Below are 11 films with (010) faces with their band gap, electron affinity and ionisation energy, all computed at the PBEsol level using VASP 6.6.1. Prior to these calculations, each structure was relaxed using PBE.

| crystal | crystal structure | film | band gap (eV) | electron affinity (eV) | ionisation energy (eV) |
|---|---|---|---|---|---|
| SnSiO4(010) | Cmmm | 16.3 Å | 1.323 | 5.9 | 7.20 |
| Ga2Se3(010) | – | 12 Å, Se at the surface | 1.225 | 4.2 | 5.46 |
| HfSnO4(010) | Cmmm | 10.3 Å | 1.189 | 5.8 | 7.01 |
| HfSiO4(010) | Cmmm | 9.8 Å | 1.008 | 5.8 | 6.83 |
| Li2PdO2(010) | Immm | 5.7 Å | 0.965 | 3.3 | 4.25 |
| Ge2TeS(010) | Cm | 6.0 Å | 0.792 | 4.3 | 5.06 |
| Ge3TeSeS(010) | Cm | 10.0 Å | 0.688 | 4.3 | 5.02 |
| GeSnN2(010) | Ima2 | 11.7 Å | 0.580 | 3.9 | 4.51 |
| AgBiS(010) | Pnma | 6.6 Å | 0.489 | 4.4 | 4.87 |
| AlGaInAs3(010) | Imm2 | 6.2 Å | 0.277 | 4.8 | 5.05 |
| Sn3Te2(010) | P2_1/m | 6.0 Å | 0.179 | 4.2 | 4.34 |

Of all entries, SnSiO4(010) has the largest electron affinity, at 5.9 eV, and Li2PdO2(010) the smallest, at 3.3 eV. As the electron affinity rises, the ionisation energy mostly rises too, though not in every case. AgBiS(010) runs against this trend: its electron affinity is larger than that of Ga2Se3(010) (4.4 eV against 4.2 eV), yet its ionisation energy, at 4.87 eV, is lower than the 5.46 eV of Ga2Se3(010). Mean electron affinity: 5.2 eV for the 4 crystals that contain oxygen, 4.3 eV for the others.